**A table of volume per atom, density, Young's modulus and band gap for crystals that contain oxygen**

For each of 9 crystals that contain oxygen, we calculated the volume per atom, density, Young's modulus and band gap with revPBE, using the unnamed code, and the results are collected in the table below.

| crystal | volume per atom (Å³) | density (g/cm³) | Young's modulus (GPa) | band gap (eV) |
|---|---|---|---|---|
| BaTaAlPbO6 (F-43m) | 12.904 | 8.345 | 218 | 3.4 |
| TaAlPb2O6 (Fm-3m) | 12.619 | 9.452 | 215 | 2.8 |
| BaBe3O4 (P-62c) | 11.242 | 4.216 | 183 | 4.5 |
| AlBiO3 (cubic perovskite) | 11.110 | 8.488 | 273 | 1.5 |
| AlSbO3 (cubic perovskite) | 10.804 | 6.048 | 268 | 1.2 |
| AlRuO3 (cubic perovskite) | 10.395 | 5.625 | 217 | 0.0 |
| ScAlO3 (cubic perovskite) | 9.862 | 4.039 | 307 | 1.4 |
| Li3AlGa2O6 (C2/m) | 9.103 | 4.306 | 184 | 4.1 |
| Li3Al2GaO6 (C2/m) | 8.793 | 3.785 | 203 | 4.8 |

The Young's modulus is highest for ScAlO3 (307 GPa) and lowest for BaBe3O4 (183 GPa). As a rule, though not without exceptions, the crystals whose band gap is larger have a lower Young's modulus. Look at AlBiO3 and AlRuO3 to see that the rule is not strict: AlBiO3 has a larger band gap (1.5 eV against 0.0 eV), but a higher Young's modulus (273 GPa against 217 GPa).

Calculations of this kind do not tell us whether all of these crystals can actually be made, and some of them exist only on paper.